### Product of resistivity and mean free path and density of states near the Fermi level of elemental crystals

The following table holds calculated product of resistivity and mean free path and density of states near the Fermi level for 8 elemental crystals. FLEUR MaX-R8.1 was used with LDA (VWN) for all of them. The crystal structures were relaxed beforehand with PBEsol.

```
crystal  structure  resistivity × mean free path (×10⁻¹⁶ Ω m²)  DOS within 0.2 eV of the Fermi level (states/eV per atom)
Cd             hcp                                       11.81                                                      0.225
Os             hcp                                        5.44                                                      0.581
Hf             hcp                                       13.64                                                      0.829
Ti             hcp                                       11.25                                                      1.093
Co             fcc                                        4.46                                                      1.166
Y              fcc                                       10.23                                                      1.451
Pt             fcc                                        3.45                                                      1.785
Pd             fcc                                        4.03                                                      2.127
```

The density of states near the Fermi level ranges from 0.225 states/eV per atom for Cd to 2.127 states/eV per atom for Pd. Compare the product of resistivity and mean free path with the density of states near the Fermi level. Where the product of resistivity and mean free path is larger, the density of states near the Fermi level tends to be lower.

Compare Ti with Os. Ti has a product of resistivity and mean free path of 11.25 ×10⁻¹⁶ Ω m², Os one of 5.44 ×10⁻¹⁶ Ω m². Still, Ti has a higher density of states near the Fermi level, with 1.093 states/eV per atom against 0.581 states/eV per atom. Averaged over the 4 crystals that have the hcp structure, the density of states near the Fermi level is 0.682 states/eV per atom. Averaged over the others, it is 1.632 states/eV per atom.